## Computed values of mean nearest-neighbour distance, band gap and density in crystals that contain selenium

The workflow computed mean nearest-neighbour distance, band gap and density for 9 crystals that contain selenium. It used revTPSS as the method and VASP as the program. The results are collected in the following table. Mean atomic masses are taken from the chemical formulas. They are not outputs of the calculations.

| crystal | structure | mean atomic mass (u) | mean nearest-neighbour distance (Å) | band gap (eV) | density (g/cm³) |
|---|---|---|---|---|---|
| Pb3TeSe2 | Immm | 151.19 | 3.080 | 0.369 | 8.172 |
| CdHgTeSe | Pmm2 | 129.89 | 2.729 | 0.000 | 6.652 |
| MnZnTeSe | P3m1 | 81.72 | 2.721 | 0.000 | 6.473 |
| MgCdSe2 | P3m1 | 73.66 | 2.613 | 1.466 | 4.394 |
| TiPbSeO2 | Pmm2 | 73.21 | 2.174 | 0.000 | 6.881 |
| CuSe | zinc blende | 71.26 | 2.353 | 0.000 | 5.898 |
| Sr4SeS3 | Pm-3m | 65.70 | 3.053 | 2.451 | 3.833 |
| CaSe | rock salt | 59.52 | 2.971 | 2.159 | 3.770 |
| TiGeSeO2 | Pmm2 | 46.29 | 2.113 | 0.403 | 4.957 |

Crystals with a higher density mostly have a smaller band gap. Compare Pb3TeSe2 with MnZnTeSe. The density is 8.172 g/cm³ for Pb3TeSe2 and 6.473 g/cm³ for MnZnTeSe, so it is higher for Pb3TeSe2. The band gap is 0.369 eV for Pb3TeSe2 and 0.000 eV for MnZnTeSe, which is larger for Pb3TeSe2. The 3 crystals that contain tellurium have a mean band gap of 0.123 eV. The other crystals have a mean band gap of 1.080 eV.